### Elastic constant C13, maximum zone-centre phonon frequency without LO shift and elastic constant C33 of crystals that contain aluminium

The table below lists the elastic constant C13, maximum zone-centre phonon frequency without LO shift and elastic constant C33 of 9 crystals that contain aluminium, all calculated with PET-OMat-S in UPET 0.3.1. Whether all of these crystals can be made is not something these calculations show. A few exist only on paper.

| crystal | C13 (GPa) | max. phonon at Γ, no LO shift (cm⁻¹) | C33 (GPa) |
|---|---|---|---|
| Al4CuRu (P4/nmm) | 90.15 | 308.2 | 143.68 |
| Al4NiRhRu2 (R-3m) | 109.11 | 344.9 | 343.01 |
| Al6AsP2N3 (P31m) | 67.01 | 638.8 | 243.04 |
| Mg2AlCuTe4 (I-42m) | 33.92 | 292.4 | 57.17 |
| Ce2AlCo2As (P4mm) | 35.45 | 309.4 | 92.08 |
| AlIn2SbN2 (P3m1) | 19.97 | 704.8 | 99.72 |
| Al5Cd2 (I4/mmm) | 42.73 | 284.7 | 92.51 |
| Al2GaIn2N5 (R3m) | 74.77 | 789.1 | 340.26 |
| Al2AgPdSn2 (P-6m2) | 46.85 | 264.1 | 69.43 |

- Of all the crystals here, Mg2AlCuTe4 has the lowest elastic constant C33, 57.17 GPa, and Al4NiRhRu2 the highest, 343.01 GPa.
- As a rule, though with exceptions, the elastic constant C13 is higher where the elastic constant C33 is higher.
- Compare AlIn2SbN2 and Al2AgPdSn2: AlIn2SbN2 has an elastic constant C33 of 99.72 GPa and Al2AgPdSn2 one of 69.43 GPa, so AlIn2SbN2 has the higher elastic constant C33. Its elastic constant C13 is lower, though: 19.97 GPa for AlIn2SbN2, 46.85 GPa for Al2AgPdSn2.